**Computed band gaps of selected crystals that contain oxygen**

Calculations with SCAN in VASP provided the band gaps of the 9 crystals that contain oxygen in the table. The structures used in these calculations had previously been relaxed with PBEsol. Mean atomic masses were computed from the formula of each crystal and are not results of the calculations.

```
crystal,structure,band gap (eV),mean atomic mass (u)
Li8SiO6,P6_3cm,5.21,12.0
TiCO4,P6_3mc,3.98,20.6
NbNO,I4_1md,1.42,41.0
Y2MoN2O2,P-6m2,0.00,47.7
ZrHf2TiO8,Pmm2,2.73,52.0
Cd2FeAgO4,P2/m,0.00,56.6
La2Ti2TeO5,P4/mmm,0.00,58.1
Hf2TiWO8,Cmm2,0.00,59.7
LaTaN2O,Fmmm,0.95,72.8
```

For most pairs of crystals in the table, the one with the higher mean atomic mass has the smaller band gap. One deviation concerns LaTaN2O and Y2MoN2O2: with 72.8 u against 47.7 u, LaTaN2O has the higher mean atomic mass, yet its band gap, 0.95 eV, is larger than the 0.00 eV of Y2MoN2O2.